## Crystals that contain bismuth: density and mean nearest-neighbour distance

For 13 crystals that contain bismuth, the density and mean nearest-neighbour distance were calculated with CHGNet 0.3.0, using the chgnet package. The results are given in the following table. The mean atomic mass requires no calculation of the kind described here. It is fixed by the formula.

<table>
<tr><th>crystal</th><th>density (g/cm³)</th><th>mean nearest-neighbour distance (Å)</th><th>mean atomic mass (u)</th></tr>
<tr><td>BiVO4 (P4/nbm)</td><td>6.89</td><td>1.8832</td><td>54.0</td></tr>
<tr><td>NaTi2BiO6 (C2/m)</td><td>4.42</td><td>1.9599</td><td>42.4</td></tr>
<tr><td>AlBiO3 (R3c)</td><td>8.30</td><td>1.9961</td><td>56.8</td></tr>
<tr><td>BiFeO3 (P4mm)</td><td>7.49</td><td>2.0094</td><td>62.6</td></tr>
<tr><td>MnBiO3 (R3m)</td><td>7.96</td><td>2.0379</td><td>62.4</td></tr>
<tr><td>VRuBi2O6 (P4/mmm)</td><td>8.88</td><td>2.1193</td><td>66.6</td></tr>
<tr><td>LaSc2BiO6 (R32)</td><td>6.61</td><td>2.1513</td><td>53.4</td></tr>
<tr><td>BaNaTiBiO6 (F-43m)</td><td>6.17</td><td>2.1746</td><td>51.3</td></tr>
<tr><td>NaBiO3 (R-3)</td><td>6.12</td><td>2.1825</td><td>56.0</td></tr>
<tr><td>LaBiO3 (R3c)</td><td>7.54</td><td>2.3167</td><td>79.2</td></tr>
<tr><td>CaBi2O4 (spinel)</td><td>6.94</td><td>2.3319</td><td>74.6</td></tr>
<tr><td>GaBi (zinc blende)</td><td>6.97</td><td>2.7833</td><td>139.4</td></tr>
<tr><td>Ba4Bi3 (I-43d)</td><td>6.19</td><td>3.6147</td><td>168.0</td></tr>
</table>

In general, the mean atomic mass is higher where the mean nearest-neighbour distance is larger. BaNaTiBiO6 and AlBiO3 do not follow the tendency. The mean nearest-neighbour distance is 2.1746 Å for BaNaTiBiO6 and 1.9961 Å for AlBiO3, so larger for BaNaTiBiO6, while the mean atomic mass of BaNaTiBiO6 (51.3 u) is lower than that of AlBiO3 (56.8 u). The mean nearest-neighbour distance ranges from 1.8832 Å for BiVO4 to 3.6147 Å for Ba4Bi3.